The table below lists the defect formation energy and outward shift of the neighbours of 11 tellurium vacancies in crystals that contain tellurium, as calculated with PBE in Quantum ESPRESSO 7.5.

| crystal | crystal structure | defect | defect formation energy (eV) | mean outward shift of neighbours (Å) |
|---|---|---|---|---|
| Y2MgTe4 | P-6m2 | Te vacancy (4-fold site), cell of 27 atoms | 3.5 | −0.27 |
| Zn6Te2Se3S | P3m1 | Te vacancy (site 2 of 2), cell of 35 atoms | 2.5 | −0.20 |
| PbTe | rock salt | Te vacancy, cell of 31 atoms | 2.0 | −0.12 |
| ZnCdTeSe | R3m | Te vacancy, cell of 27 atoms | 2.7 | −0.10 |
| GeBi2Te4 | – | Te vacancy (3-fold site), sheet, cell of 27 atoms | 1.4 | −0.09 |
| ZnTe | wurtzite | Te vacancy, cell of 35 atoms | 2.0 | −0.08 |
| MgPbTeSe | R3m | Te vacancy, cell of 27 atoms | 1.6 | −0.08 |
| Zn3Te2Se | Cmc2_1 | Te vacancy (site 2 of 2), cell of 23 atoms | 2.8 | −0.04 |
| PtTe | R-3m | Te vacancy, cell of 27 atoms | 2.0 | 0.02 |
| Cr2TeSe | P-3m1 | Te vacancy, cell of 31 atoms | 2.6 | 0.06 |
| Sc2TeSe2 | – | Te vacancy, sheet, cell of 34 atoms | 2.4 | 0.20 |

The largest outward shift of the neighbours is found for the Te vacancy in Sc2TeSe2 and the smallest for the Te vacancy in Y2MgTe4. The defect formation energy does not follow the outward shift of the neighbours in any evident way here.